**Maximum atomic spin moment and gap between filled and empty levels of point defects in crystals that contain cadmium**

The table below lists the maximum atomic spin moment and gap between filled and empty levels of 10 point defects in crystals that contain cadmium, all calculated with HSE03 in VASP. The geometries entering these calculations come from an earlier relaxation with PBEsol.

| crystal | crystal structure | defect | max. spin moment of an atom (μB) | gap between filled and empty levels (eV) |
|---|---|---|---|---|
| CdTe | wurtzite | 5.56% Mn, +1.6% biaxial strain in the (0001) plane | 4.433 | 1.373 |
| Cd5SeS4 | Cm | Mn-doped, cell of 30 atoms | 4.410 | 1.633 |
| ZnCdW2O8 | P2 | 12.5% F | 0.814 | 0.828 |
| CdSnO3 | R32 | 16.7% N | 0.541 | 0.731 |
| CdHgTeSe | R3m | Sb-doped, cell of 28 atoms | 0.287 | 0.000 |
| Mg3ZnCd2Se6 | Cm | 5.56% P | 0.277 | 0.492 |
| MgIn4CdO8 | F-43m | Mg-on-In antisite, cell of 28 atoms | 0.254 | 0.056 |
| MgCdCl4 | – | Mg vacancy, sheet, cell of 23 atoms | 0.247 | 0.290 |
| ZnAl4CdO8 | F-43m | Cd-on-Al antisite, cell of 28 atoms | 0.157 | 0.163 |
| Mg4ZnCdO6 | P-3m1 | Li-doped, cell of 48 atoms | 0.115 | 0.000 |

On the whole, the maximum atomic spin moment is larger where the gap between filled and empty levels is larger. The trend does not hold for the Mg vacancy in MgCdCl4 and Sb-doped CdHgTeSe. With 0.290 eV, the Mg vacancy in MgCdCl4 has the larger gap between filled and empty levels (against 0.000 eV for Sb-doped CdHgTeSe), but its maximum atomic spin moment is smaller: 0.247 μB against 0.287 μB. Averaged over the 4 crystals that contain magnesium, the gap between filled and empty levels is 0.209 eV. For the remaining crystals the mean is 0.788 eV.